Band gaps of crystals of space group Cm that contain arsenic

This table summarises the band gaps of 12 crystals of space group Cm that contain arsenic. The values are not measured but were calculated with PBE in GPAW. These calculations start from structures that had already been relaxed with PBEsol. It should be kept in mind that the mean atomic mass is determined by the formula, not by the calculations.

```
crystal      band gap (eV)  mean atomic mass (u)
Tl3AsSe2S              0.4                 125.4
TaReAs3                0.0                 118.4
Ga3InSbAs3             0.0                  83.8
GaInAs2                0.0                  83.6
Ga2In4As3P3            0.2                  76.4
AlGa4InAs6             0.5                  72.5
Al2In2As3P             0.9                  67.4
Ga4SbAsP2              0.3                  67.2
Al4SbAs3               1.0                  56.8
Al6SbAs5               1.0                  54.9
Al3Ga3As4P2            1.2                  54.3
Al3Ga2As3P2            1.5                  50.7
```

The band gap and the mean atomic mass move in opposite directions in most cases, though not in every pair of crystals. Tl3AsSe2S departs from this trend. Its band gap is larger than that of GaInAs2 (0.4 eV against 0.0 eV), yet its mean atomic mass is higher (125.4 u against 83.6 u). Of the crystals in the table, 6 contain aluminium. Their mean band gap is 1.0 eV, while that of the remaining crystals is 0.1 eV.